### Calculated minimum direct gap and ionisation energy of single layers

The table lists the minimum direct gap and ionisation energy of 7 single layers. All values were calculated with r2SCAN+D3(BJ) in the unnamed plane-wave code.

```
crystal    minimum direct gap (eV)  ionisation energy (eV)
AlHO2                         5.08                   5.939
HfTiSe4                       0.19                   5.573
BiSb5Te9                      1.04                   5.133
GeAsSe                        2.31                   5.924
FeSn2C6N6                     4.20                   5.718
GeBiTe3                       1.73                   5.454
Sn2O3                         2.44                   5.620
```

The ionisation energy ranges from 5.133 eV for BiSb5Te9 to 5.939 eV for AlHO2. As a rule, a higher ionisation energy goes with a larger minimum direct gap in this table. HfTiSe4 and BiSb5Te9 form an exception. HfTiSe4 has the higher ionisation energy of the two, with 5.573 eV against 5.133 eV. Its minimum direct gap, however, is smaller, with 0.19 eV against 1.04 eV. AlHO2 has an ionisation energy of 5.939 eV, close to the 5.924 eV of GeAsSe. Its minimum direct gap of 5.08 eV is clearly apart from the 2.31 eV of GeAsSe.